Here are 14 crystals with the cubic Laves structure. For each I give the transverse speed of sound, elastic constant C44, minimum optical phonon frequency and mean nearest-neighbour distance as I calculated them at the PBEsol level with the unnamed code.

```
crystal,transverse speed of sound (km/s),C44 (GPa),min. optical phonon at Γ (cm⁻¹),mean nearest-neighbour distance (Å)
ThCo2,1.82,53,97.8,2.66
MnCo2,2.94,96,146.6,2.44
LuNi2,2.33,76,117.9,2.60
HfFe2,2.73,103,148.8,2.57
V2Mo,3.20,78,185.8,2.59
ScCo2,2.98,70,159.7,2.53
TaNb2,2.36,59,128.2,2.83
ZrMn2,2.46,46,140.1,2.59
ZrCo2,3.37,116,105.7,2.54
HfNi2,2.75,102,90.8,2.56
NaCu2,2.63,42,128.0,2.66
Co2Mo,3.69,148,38.7,2.44
ThNi2,1.97,56,92.9,2.70
LaPt2,2.19,86,59.2,2.90
```

There is a loose tendency for crystals with a higher transverse speed of sound to have a smaller mean nearest-neighbour distance. I'd point out V2Mo and HfNi2 as a counterexample. V2Mo has a transverse speed of sound of 3.20 km/s and HfNi2 one of 2.75 km/s, while their mean nearest-neighbour distances are 2.59 Å and 2.56 Å, so the mean nearest-neighbour distance of V2Mo is larger. TaNb2 and ThCo2 likewise do not fit. Although the transverse speed of sound of TaNb2 is higher (2.36 km/s versus 1.82 km/s), TaNb2 has a mean nearest-neighbour distance of 2.83 Å, which is larger than the 2.66 Å I got for ThCo2.